# Elastic constant C13, mean nearest-neighbour distance and elastic constant C33 of crystals that contain arsenic

We calculated the elastic constant C13, mean nearest-neighbour distance and elastic constant C33 of 9 crystals that contain arsenic with GFN1-xTB. The calculations were run in tblite 0.8.0. The results are in the table.

```
crystal     structure  C13 (GPa)  mean nearest-neighbour distance (Å)  C33 (GPa)
Ga2In3AsN6       P3m1      52.80                               2.0708     135.53
Al3In3AsP5       P3m1      41.27                               2.4593     131.62
Ga4SbAsP2         R3m      34.53                               2.4701     120.02
Ga4SbAs2P        P3m1      30.77                               2.4918     126.15
Ga5SbAs6         P31m      48.19                               2.4941      71.54
In2AsP          I-42d      51.26                               2.5932      76.62
In2AsP          P-4m2      51.42                               2.5944      77.10
In4As3P          P3m1      38.98                               2.6099     100.79
In7As6P            R3      42.32                               2.6134      78.92
```

Of all the crystals, In7As6P has the largest mean nearest-neighbour distance (2.6134 Å). Ga2In3AsN6 has the smallest mean nearest-neighbour distance (2.0708 Å). Crystals with a larger mean nearest-neighbour distance mostly have a lower elastic constant C33. This is a trend, not a strict rule.

In4As3P does not fit the trend when compared with Ga5SbAs6. It has the larger mean nearest-neighbour distance of the two (2.6099 Å and 2.4941 Å). However, its elastic constant C33 is higher (100.79 GPa and 71.54 GPa). A similar mean nearest-neighbour distance does not mean a similar elastic constant C33. Ga4SbAs2P and Ga5SbAs6 have 2.4918 Å and 2.4941 Å for mean nearest-neighbour distance. For elastic constant C33 they have 126.15 GPa and 71.54 GPa.